Covered here: 7 films that contain oxygen, each with its net spin moment per atom and work function as calculated by PBEsol in SIESTA 5.4.2. Relaxation of the structures had been done with r2SCAN ahead of these runs.

| crystal | crystal structure | film | net moment per atom (μB) | work function (eV) |
|---|---|---|---|---|
| NbCrO4(100) | I-4m2 | 5.8 Å | 0.5 | 4.6 |
| Sr2VO4(001) | I4/mmm | 6.3 Å | 0.1 | 1.3 |
| TiFeO3(0001) | R-3 | 9.2 Å | 0.8 | 3.9 |
| VO2(101) | P4_2/mnm | 11.9 Å | 0.3 | 4.8 |
| Sr2FeO3(010) | Immm | 7.6 Å | 0.6 | 1.8 |
| Ba2FeBiO6(110) | Fm-3m | 11.7 Å | 0.3 | 4.2 |
| La2CoCuO6(11-20) | R-3 | 8.2 Å | 0.3 | 5.2 |

Between net spin moment per atom and work function, the table shows no evident link. Among all entries, TiFeO3(0001) shows the largest net spin moment per atom (0.8 μB) and Sr2VO4(001) the smallest (0.1 μB).